Crystals of three elements: calculated elastic constant C44 and Debye temperature

We report the elastic constant C44 and Debye temperature of 7 crystals of three elements, calculated at the PBEsol level with VASP 6.6.1.

<table>
<tr><th>crystal</th><th>C44 (GPa)</th><th>elastic Debye temperature (K)</th></tr>
<tr><td>B2PN (I-42d)</td><td>259</td><td>1332.62</td></tr>
<tr><td>Ga3InN4 (P-43m)</td><td>125</td><td>531.11</td></tr>
<tr><td>HfRu2Sn (Heusler)</td><td>118</td><td>397.15</td></tr>
<tr><td>ZrHfZn (I4mm)</td><td>86</td><td>273.98</td></tr>
<tr><td>LuCuO3 (cubic perovskite)</td><td>62</td><td>465.01</td></tr>
<tr><td>LiMgSb (half-Heusler)</td><td>30</td><td>314.05</td></tr>
<tr><td>Cs2MnCl6 (Fm-3m)</td><td>8</td><td>150.47</td></tr>
</table>

- In broad terms, the Debye temperature tends to be higher where the elastic constant C44 is higher.
- One exception is HfRu2Sn relative to LuCuO3. The elastic constant C44 is 118 GPa for HfRu2Sn and 62 GPa for LuCuO3, but the Debye temperature of HfRu2Sn, 397.15 K, is lower than the 465.01 K of LuCuO3.
- B2PN shows the highest elastic constant C44 of the set (259 GPa). At the other end lies Cs2MnCl6, with 8 GPa.